### Results for crystals of space group Pm, band gaps

Here are calculated values for 8 crystals of space group Pm, covering band gaps, obtained with AM05 using VASP. The crystal structures were relaxed beforehand with PBEsol. The mean atomic mass given in the table is derived from the formula alone.

| crystal | mean atomic mass (u) | band gap (eV) |
|---|---|---|
| Ga2In2As3N | 76 | 0.000 |
| Hf2NbWO8 | 63 | 0.000 |
| CoRu | 80 | 0.000 |
| Ti3NiSi4 | 39 | 0.000 |
| YAlGa2As4 | 69 | 0.233 |
| YAlGa2P4 | 47 | 0.905 |
| YAlGa2N4 | 39 | 1.361 |
| ZrTi3O8 | 30 | 2.900 |

There is a general tendency for the band gap to be smaller where the mean atomic mass is higher, with some exceptions. This does not hold for YAlGa2As4 and Ti3NiSi4: the mean atomic mass of YAlGa2As4 is higher (69 u compared with 39 u), but its band gap is larger, 0.233 eV against 0.000 eV. Going down the group in the series YAlGa2N4 1.361 eV, YAlGa2P4 0.905 eV, YAlGa2As4 0.233 eV, the band gap falls at every step.